Here are 7 crystals that contain arsenic, with their minimum direct gaps as calculated with mBJ using VASP. The atoms sit where a prior relaxation with LDA placed them. Mean atomic mass comes straight from the formula rather than from the calculations.

| crystal | mean atomic mass (u) | minimum direct gap (eV) |
|---|---|---|
| Al5SbAs2P2 (I-4m2) | 46.85 | 1.7 |
| SnAs2O7 (P2_1/c) | 38.05 | 4.2 |
| AlAs (wurtzite) | 50.95 | 2.5 |
| GaAs (Pa-3) | 72.32 | 0.2 |
| AlAs (Pa-3) | 50.95 | 1.0 |
| Al2InAs3 (P3m1) | 65.59 | 1.8 |
| In4SbAs2P (Pm) | 95.23 | 0.6 |

- SnAs2O7 tops the list for minimum direct gap with 4.2 eV, while GaAs comes last with 0.2 eV.
- Where the mean atomic mass is higher, the minimum direct gap is mostly smaller.
- Not every pair fits. With a mean atomic mass of 50.95 u, AlAs (wurtzite) is ahead of Al5SbAs2P2 at 46.85 u, but its minimum direct gap of 2.5 eV is larger than the 1.7 eV of Al5SbAs2P2.